Calculated formation energy and mean nearest-neighbour distance for crystals of space group R32

What you see in the table are the formation energy and mean nearest-neighbour distance of 8 crystals of space group R32, calculated with MACE-MPA-0 using MACE. Unlike the other columns, the mean atomic mass is fixed by the formula alone.

\begin{tabular}{lrrr}
\hline
crystal & mean atomic mass (u) & formation energy (eV/atom) & mean nearest-neighbour distance (Å) \\
\hline
LaYAl2O6 & 37.8 & -3.442 & 2.0049 \\
SiO2 & 20.0 & -2.950 & 1.6296 \\
BaLa2HfO6 & 69.0 & -3.154 & 2.1862 \\
YScO3 & 36.4 & -3.641 & 2.1698 \\
LaSc2SbO6 & 44.7 & -2.987 & 2.1439 \\
GeO2 & 34.9 & -1.763 & 1.7608 \\
SnPbO3 & 74.8 & -1.461 & 2.1838 \\
SnO2 & 50.2 & -1.447 & 1.9664 \\
\hline
\end{tabular}

In general, a higher mean atomic mass comes with a larger mean nearest-neighbour distance in this table, with some exceptions. One pair that breaks the pattern is SnO2 and YScO3. The mean atomic mass of SnO2 is 50.2 u and that of YScO3 is 36.4 u, yet the mean nearest-neighbour distance of SnO2, 1.9664 Å, is smaller than the 2.1698 Å of YScO3. If you scan the mean nearest-neighbour distance column, the top value belongs to BaLa2HfO6 with 2.1862 Å and the bottom value to SiO2 with 1.6296 Å. Here is a nice series: SiO2 1.6296 Å, GeO2 1.7608 Å, SnO2 1.9664 Å. One element moves down its group, and the mean nearest-neighbour distance grows with each step.